Using the unnamed code with r2SCAN, the bulk modulus and band gap were calculated for 8 crystals of three elements. The table shows the results. The mean atomic mass is not a result of the calculations. It follows directly from the formula.

```
crystal         structure  bulk modulus (GPa)  mean atomic mass (u)  band gap (eV)
K3GaF6              Fm-3m                  44                    30           6.97
MgCO3                R-3c                 113                    17           5.78
GaAsO4             P3_121                  36                    35           4.13
TlMnCl3  cubic perovskite                  40                    73           2.22
K2PtCl6             Fm-3m                  17                    54           2.05
LiGeN              P6_3mc                  74                    31           1.83
TaCuN2               R-3m                 218                    68           0.75
ZnSnSb2             I-42d                  48                   107           0.17
```

Looking at the band gap column, the largest value belongs to K3GaF6 (6.97 eV) and the smallest to ZnSnSb2 (0.17 eV). On the whole, the mean atomic mass is lower where the band gap is larger. Compare TlMnCl3 with LiGeN. The band gap of TlMnCl3 is larger (2.22 eV against 1.83 eV), while its mean atomic mass is higher (73 u against 31 u).